For 17 crystals of space group Pmmm, formation energy and mean nearest-neighbour distance were calculated with PET-OMAD-S, using UPET. The results are collected below. The mean atomic masses were not computed but derived from the formulas.

```
crystal       mean atomic mass (u)  formation energy (eV/atom)  mean nearest-neighbour distance (Å)
TaW2Mo                      161.15                     -0.0890                                2.743
RhIr                        147.56                     -0.0131                                2.681
Ta2AlCu                     113.11                     -0.0704                                2.721
Ta3WC4                       96.84                     -0.4613                                2.201
Hf7VSi8                      95.32                     -0.4871                                2.660
ZrTaSiGe                     93.22                     -0.4182                                2.638
Sn4Se3S                      92.98                     -0.4443                                2.928
LiLaCdSbAs                   90.99                     -0.6492                                2.859
Cd4Se3S                      89.83                     -0.4829                                2.762
Zr2HfTaSi4                   81.78                     -0.5169                                2.662
Cu3SeC                       56.32                      0.5122                                2.060
LiLaGeP2                     56.09                     -0.7491                                2.598
Ti2VWSi4                     55.36                     -0.3941                                2.505
Ca6As2Br3Cl3                 52.60                     -1.9612                                2.864
Ti2NbVSi4                    43.99                     -0.4974                                2.534
YAl2InN4                     39.21                     -0.7800                                2.218
YNbB4                        37.51                     -0.7551                                2.032
```

Crystals with higher formation energies mostly have higher mean atomic masses as well. The trend does not always hold. Cu3SeC has a higher formation energy than Ta3WC4 (0.5122 eV/atom against -0.4613 eV/atom), yet its mean atomic mass is lower: 56.32 u compared with 96.84 u.

Not every crystal here is known to exist outside calculations, and this kind of calculation does not show which ones can be made.